### Electron affinity and minimum direct gap for films with (10-10) faces

Here we collect 10 films with (10-10) faces. For each one the table gives the electron affinity and minimum direct gap, calculated with HSE06@PBE using GPAW 26.7.0. Before running these calculations, we relaxed all structures with PBEsol.

| crystal | crystal structure | film | electron affinity (eV) | minimum direct gap (eV) |
|---|---|---|---|---|
| Sr2MgH5Cl(10-10) | – | 9 Å, Cl at the surface | 1.353 | 3.32 |
| CaLiP(10-10) | P-62m | 6.0 Å | 2.144 | 1.29 |
| MgSe(10-10) | wurtzite | 3.7 Å | 2.783 | 4.07 |
| MgTe(10-10) | wurtzite | 7.9 Å | 3.066 | 3.29 |
| GaP(10-10) | wurtzite | 10.0 Å | 3.524 | 2.23 |
| AlAs(10-10) | wurtzite | 13.9 Å | 3.591 | 2.34 |
| Al2GaInO6(10-10) | P-3m1 | 8.2 Å | 4.007 | 3.40 |
| CdS(10-10) | wurtzite | 14.3 Å | 4.285 | 2.29 |
| ZnO(10-10) | wurtzite | 5.6 Å | 4.378 | 2.99 |
| LiGaS2(10-10) | P-3m1 | 9.2 Å | 4.385 | 2.58 |

Sorting by minimum direct gap does not bring any clear order into electron affinity for this set. Averaged over the 3 crystals that contain magnesium, the minimum direct gap is 3.56 eV, compared with 2.45 eV for the rest.